## Screening of films that contain phosphorus by electron affinity, surface energy, mean nearest-neighbour distance and minimum direct gap

Using the unnamed code with PBE, we computed the electron affinity, surface energy, mean nearest-neighbour distance and minimum direct gap for a set of 9 films that contain phosphorus, listed in the table that follows.

```
crystal,crystal structure,film,electron affinity (eV),surface energy (J/m²),mean nearest-neighbour distance (Å),minimum direct gap (eV)
Al2AsP(11-20),R3m,9.9 Å,4.583,0.78,2.393,1.18
InB3Sb2P2(11-20),R3m,9.3 Å,4.354,0.53,2.123,0.60
BP(11-20),R-3m,8.1 Å,5.040,1.94,1.818,0.47
Ba3P4(010),Fdd2,9.2 Å,2.163,0.45,2.651,0.60
GaIn4P5(11-20),R3m,6.2 Å,4.552,0.62,2.499,0.91
AlP(110),zinc blende,11.6 Å,4.453,0.90,2.357,1.69
In2SbP(11-20),P3m1,17.8 Å,4.307,0.27,2.644,0.25
Ga2InAs2P(11-20),P3m1,4.1 Å,3.667,0.39,2.418,1.80
BaCdPF(100),P4/nmm,13.1 Å,2.514,0.59,2.615,1.15
```

At the top of the range, the mean nearest-neighbour distance of Ba3P4(010) is largest, at 2.651 Å. At the bottom sits BP(11-20), with 1.818 Å. There is a general tendency for a larger electron affinity to come with a smaller mean nearest-neighbour distance, with some exceptions. An exception to this trend shows up with Al2AsP(11-20) and InB3Sb2P2(11-20). Although Al2AsP(11-20) has the larger electron affinity of the two (4.583 eV against 4.354 eV), its mean nearest-neighbour distance is larger, at 2.393 Å against 2.123 Å. InB3Sb2P2(11-20) and In2SbP(11-20) have nearly the same electron affinity (4.354 eV and 4.307 eV), but their values of mean nearest-neighbour distance differ clearly: 2.123 Å against 2.644 Å.